The band gaps of 16 crystals that contain oxygen were calculated with r2SCAN+rVV10 in the unnamed plane-wave code and are gathered in the table that follows. Mean atomic masses are listed for reference. They follow from the formulas rather than from the calculations.

```
crystal,structure,mean atomic mass (u),band gap (eV)
MgO,R-3m,20,5.0
BiVO4,I4_1/a,54,2.4
LaGaO3,Imma,51,4.2
V2O5,C2/c,26,1.6
SiO2,P4_12_12,20,6.3
K2WO4,C2/m,47,5.2
MgCO3,R-3c,17,5.8
SrSnO3,I4/mcm,51,2.7
PbO,Pbcm,112,2.5
MgO,P6_3/mmc,20,4.0
SnO,Pmn2_1,67,1.7
LuAsO4,I4_1/amd,52,4.7
MgO,Pm-3n,20,3.3
HgCr2O4,spinel,53,0.7
Mg2ZnO3,Immm,27,3.6
AgO,I4_1/a,62,0.2
```

The mean atomic mass and the band gap largely move against each other, and a smaller band gap is found mostly among the crystals whose mean atomic mass is higher. Compare LuAsO4 with V2O5. The former has the higher mean atomic mass, 52 u against 26 u, but its band gap is larger, 4.7 eV against 1.6 eV. K2WO4 is also an exception when set beside MgO (Pm-3n), because its mean atomic mass of 47 u is higher than the 20 u of MgO (Pm-3n) while its band gap of 5.2 eV is larger than the 3.3 eV of MgO (Pm-3n).